Here are calculated bulk modulus, Poisson's ratio and Young's modulus for 7 crystals that contain boron. The calculations were done with PET-OMAD-S+D3(BJ) in UPET 0.3.1. The mean atomic mass needs no calculation and follows directly from each formula.

```
crystal	bulk modulus (GPa)	Poisson's ratio	mean atomic mass (u)	Young's modulus (GPa)
Al4B4SbAsP6 (Imm2)	106	0.29	33	136.7
Al2B2AsP3 (Amm2)	111	0.28	30	145.4
GaB5N6 (P-62m)	128	0.28	17	171.3
ScB7N8 (Cm)	154	0.28	15	204.9
B4As3N (P-43m)	180	0.20	35	321.5
Al3GaB2N6 (Cm)	239	0.25	21	353.5
B4AsN3 (P-43m)	272	0.19	20	510.0
```

Of all entries, B4AsN3 has the highest Young's modulus, at 510.0 GPa, and Al4B4SbAsP6 has the lowest, at 136.7 GPa. Whether I sort by bulk modulus or by Young's modulus, the crystals come out in the same order.